**Crystals of space group Fm-3m compared by shear modulus, longitudinal speed of sound, elastic constant C12 and elastic constant C44**

Calculations with PET-OMat-S in UPET provide the shear modulus, longitudinal speed of sound, elastic constant C12 and elastic constant C44 of the 12 crystals of space group Fm-3m shown in the table below.

```
crystal,shear modulus (GPa),longitudinal speed of sound (km/s),C12 (GPa),C44 (GPa)
Cs2PtCl6,6.8,2.338,7.74,8
SrLaNi2S6,11.8,4.603,62.24,5
Cs2NaCoF6,16.2,3.560,29.69,23
Cs2NaYF6,16.5,3.552,21.97,19
Au7W,17.2,3.085,142.78,21
Rb2KAlF6,18.9,4.315,18.67,14
CoWPb2O6,47.8,4.624,116.17,60
Ta8Si7C,49.1,4.723,94.21,27
TiMo3,57.2,5.722,172.17,69
Ca2NiMoO6,65.1,7.056,91.03,59
Sr2GaBiO6,69.6,5.740,77.95,68
Co7Ni,97.4,5.769,134.68,145
```

- As a rule, though with some exceptions, the crystals with a higher shear modulus are also those with a higher elastic constant C44.
- Rb2KAlF6 departs from this trend. Its shear modulus is higher than that of Cs2NaCoF6 (18.9 GPa against 16.2 GPa), yet its elastic constant C44 is lower (14 GPa against 23 GPa).
- The 3 crystals that contain cobalt have a mean elastic constant C44 of 76 GPa, compared with 32 GPa for the remainder.
- Co7Ni stands at the upper end of the range, with an elastic constant C44 of 145 GPa, and SrLaNi2S6 at the lower end, with 5 GPa.